Point defects in crystals that contain boron: computed change in volume per atom, maximum atomic spin moment, gap between filled and empty levels and distance to the site's neighbours

The table lists 8 point defects in crystals that contain boron. For each, the change in volume per atom, maximum atomic spin moment, gap between filled and empty levels and distance to the site's neighbours come from r2SCAN+rVV10 calculations run in the unnamed plane-wave code.

```
crystal    crystal structure                      defect  change in volume (%)  max. spin moment of an atom (μB)  gap between filled and empty levels (eV)  mean distance to neighbours (Å)
BaGeB2O6                 R-3   N-doped, cell of 40 atoms                 0.542                               0.5                                     2.164                           1.4252
BN                     P-6m2                    5.56% Au                 8.532                               0.4                                     0.764                           2.1111
B                       R-3m  Be-doped, cell of 48 atoms                 0.887                               0.3                                     0.163                           1.8405
AlBN2                 Pmc2_1  Pb-doped, cell of 32 atoms                 4.631                               0.2                                     0.411                           2.1739
Mg3BN3              P6_3/mmc  Ge-doped, cell of 56 atoms                 1.562                               0.2                                     0.561                           1.7593
YAl3B4O12                R32  Zn-doped, cell of 40 atoms                 2.017                               0.1                                     0.000                           2.0233
SrSnB2O6                 R-3  In-doped, cell of 40 atoms                 1.149                               0.1                                     0.000                           2.1379
BP                       R3m   O-doped, cell of 50 atoms                −2.769                               0.0                                     0.000                           1.5620
```

Of the crystals in the table, BN with 5.56% Au has the largest change in volume per atom, 8.532 %, and O-doped BP the smallest change in volume per atom, −2.769 %. There is a tendency for the change in volume per atom to be larger in crystals whose distance to the site's neighbours is larger. Compare In-doped SrSnB2O6 with Zn-doped YAl3B4O12: distance to the site's neighbours 2.1379 Å against 2.0233 Å, change in volume per atom 1.149 % against 2.017 %. The distance to the site's neighbours of In-doped SrSnB2O6 is larger, and still its change in volume per atom is smaller. Split the table by whether the crystals contain nitrogen: the 3 that do average 4.908 % in change in volume per atom, the others 0.365 %. The distance to the site's neighbours of BN with 5.56% Au is 2.1111 Å, that of In-doped SrSnB2O6 2.1379 Å, almost equal. Their changes in volume per atom differ clearly, 8.532 % against 1.149 %.